The table lists the mean nearest-neighbour distance and density of 10 crystals of space group Pmm2, calculated with PBE in CP2K 2026.2. Unlike the other columns, the mean atomic mass comes from the formula alone.

| crystal | mean nearest-neighbour distance (Å) | density (g/cm³) | mean atomic mass (u) |
|---|---|---|---|
| Zr4Hf3Pb | 3.149 | 9.8 | 138 |
| Zr4Hf3Sn | 3.145 | 9.2 | 127 |
| Zr4Hf3Ge | 3.058 | 9.1 | 122 |
| CdHgTeS | 2.708 | 6.2 | 118 |
| VSnPbC | 2.255 | 7.0 | 97 |
| TaMo3As4 | 2.574 | 9.5 | 96 |
| Si2Ge3Pb2C | 2.278 | 6.1 | 88 |
| AlBiAsP | 2.533 | 5.0 | 85 |
| Si2Ge3SnPbC | 2.264 | 5.4 | 76 |
| HfSi2Ge2Sn3O16 | 1.887 | 6.3 | 41 |

The largest mean nearest-neighbour distance belongs to Zr4Hf3Pb (3.149 Å), the smallest mean nearest-neighbour distance to HfSi2Ge2Sn3O16 (1.887 Å). The mean nearest-neighbour distance mostly follows the mean atomic mass, being larger in crystals whose mean atomic mass is higher. Against this, VSnPbC has a higher mean atomic mass than AlBiAsP (97 u against 85 u) but a smaller mean nearest-neighbour distance (2.255 Å against 2.533 Å). Series with one element going down a group: Zr4Hf3Ge 3.058 Å, Zr4Hf3Sn 3.145 Å, Zr4Hf3Pb 3.149 Å. The mean nearest-neighbour distance rises throughout.